### Calculated volume per atom and formation energy for crystals of space group I4/mmm

Each of the 8 crystals of space group I4/mmm in the table was calculated with PBE in VASP 6.6.1, and the columns give the volume per atom and formation energy that came out.

| crystal | volume per atom (Å³) | formation energy (eV/atom) |
|---|---|---|
| Cs5Sr2Bi3 | 53.0 | −0.526 |
| Cs5Sr2Sb3 | 50.2 | −0.583 |
| Cs5Sr2As3 | 43.4 | −0.533 |
| HoCo2Sb2 | 19.4 | −0.351 |
| YAl8Au4 | 17.8 | −0.344 |
| InBi2N3 | 16.3 | 0.624 |
| MgCu2 | 14.4 | −0.058 |
| TaBe12 | 8.6 | −0.140 |

Among these crystals, Cs5Sr2Sb3 has the lowest formation energy, −0.583 eV/atom, while InBi2N3 has the highest formation energy, 0.624 eV/atom. Most crystals with a larger volume per atom show a lower formation energy, but this holds as a tendency rather than a rule. The tendency does not hold for InBi2N3 and TaBe12. The volume per atom of InBi2N3 is larger, 16.3 Å³ compared with 8.6 Å³, but its formation energy, 0.624 eV/atom, is higher than that of TaBe12, −0.140 eV/atom. Averaged over the 3 crystals that contain strontium, the formation energy is −0.547 eV/atom. For the remaining crystals the average is −0.054 eV/atom.